# Crystals that contain oxygen, calculated Young's modulus, volume per atom and bulk modulus

This record gives calculated Young's modulus, volume per atom and bulk modulus for 11 crystals that contain oxygen. The calculations were run in MACE 0.3.16 with MACE-MPA-0.

| crystal | structure | Young's modulus (GPa) | volume per atom (Å³) | bulk modulus (GPa) |
|---|---|---|---|---|
| Sc2TeO2 | I4/mmm | 99 | 16.3 | 83.18 |
| Ba2ZrNbO6 | Fm-3m | 194 | 14.9 | 150.07 |
| SrSn2PbO6 | Fm-3m | 198 | 13.9 | 133.25 |
| TaNbV2O10 | Pm | 127 | 13.6 | 113.35 |
| Ta2Hg2O7 | Fd-3m | 176 | 13.6 | 151.01 |
| BaSrTiRuO6 | P4_2/mmc | 198 | 12.9 | 163.50 |
| WSeO6 | Fm-3m | 282 | 12.9 | 175.52 |
| Mg2HfTiO6 | P4/mmm | 190 | 12.6 | 184.09 |
| La2ScAlO6 | P4/mmm | 258 | 12.3 | 176.52 |
| GaInSiGeO7 | P1 | 146 | 11.9 | 133.37 |
| YScAl2O6 | Fm-3m | 311 | 9.9 | 202.40 |

The upper end of the Young's modulus range was 311 GPa, for YScAl2O6. The lower end was 99 GPa, for Sc2TeO2. In most cases, the crystals with the higher Young's modulus also showed the higher bulk modulus. SrSn2PbO6 and Ta2Hg2O7 went against this trend. SrSn2PbO6 had the higher Young's modulus of the two (198 GPa against 176 GPa), yet its bulk modulus was lower: 133.25 GPa against 151.01 GPa. Another departure from the tendency was recorded for BaSrTiRuO6 against Mg2HfTiO6. Although BaSrTiRuO6 had the higher Young's modulus of the two (198 GPa versus 190 GPa), its bulk modulus was lower than that of Mg2HfTiO6 (163.50 GPa versus 184.09 GPa). These calculations did not establish whether every crystal listed could be made. Some of them existed only on paper.